Values of maximum gap near the Fermi level and defect formation energy are given for 15 point defects in crystals that contain selenium. They were obtained from PBE calculations run in VASP 6.6.1.

| crystal | crystal structure | defect | max. gap near the Fermi level (eV) | defect formation energy (eV) |
|---|---|---|---|---|
| Pt2TeSe3 | – | Te vacancy, sheet, cell of 23 atoms | 0.22 | 1.647 |
| Ge3SnTe2Se2 | Pm | Te-on-Se antisite (3-fold site), cell of 32 atoms | 0.29 | 0.371 |
| LiGaSe2 | R3m | Se interstitial, cell of 29 atoms | 0.36 | 1.092 |
| Sn2SeS3 | Imm2 | Se vacancy, cell of 23 atoms | 0.38 | 1.132 |
| Hg4GeSnSe8 | C2 | Hg vacancy (site 3 of 3), cell of 27 atoms | 0.41 | 1.275 |
| Cd2TeSe | P-4m2 | Te-on-Se antisite, cell of 32 atoms | 0.47 | 0.346 |
| Tl3AsSe2S | Cm | Se vacancy, cell of 27 atoms | 0.51 | 1.393 |
| Zn2TeSe | P3m1 | Se interstitial, cell of 37 atoms | 0.62 | 1.484 |
| Bi3SbTe4SeS | – | Sb-on-Bi antisite (next to 1 Se and 5 Te), sheet, cell of 20 atoms | 0.79 | 0.240 |
| HfTeSe | – | Te vacancy, sheet, cell of 35 atoms | 0.81 | 2.171 |
| TaCu3Se4 | P-43m | Ta vacancy, cell of 31 atoms | 1.13 | 5.035 |
| Zn2SeS | P-4m2 | Zn-on-S antisite, cell of 32 atoms | 1.21 | 4.390 |
| Ga2SeS | – | Ga vacancy (next to 1 Ga, 1 S and 2 Se), sheet, cell of 35 atoms | 1.25 | 2.892 |
| Ga2Se3 | Cc | Se vacancy (site 3 of 3), cell of 29 atoms | 1.25 | 2.449 |
| Mg4CdSe5 | R3m | Mg vacancy (site 3 of 4), cell of 29 atoms | 1.61 | 5.084 |

The Mg vacancy in Mg4CdSe5 has the highest defect formation energy in the table, 5.084 eV. The lowest is that of the Sb-on-Bi antisite in Bi3SbTe4SeS, 0.240 eV. A higher defect formation energy mostly goes with a larger maximum gap near the Fermi level in these crystals.

Counter to this, the Te vacancy in Pt2TeSe3 combines a higher defect formation energy than the Sb-on-Bi antisite in Bi3SbTe4SeS (1.647 eV against 0.240 eV) with a smaller maximum gap near the Fermi level (0.22 eV against 0.79 eV). Mean defect formation energy: 1.043 eV for the 6 crystals that contain tellurium, 2.749 eV for the rest. The defect energies given are for neutral defects, with atoms exchanged with the pure elements.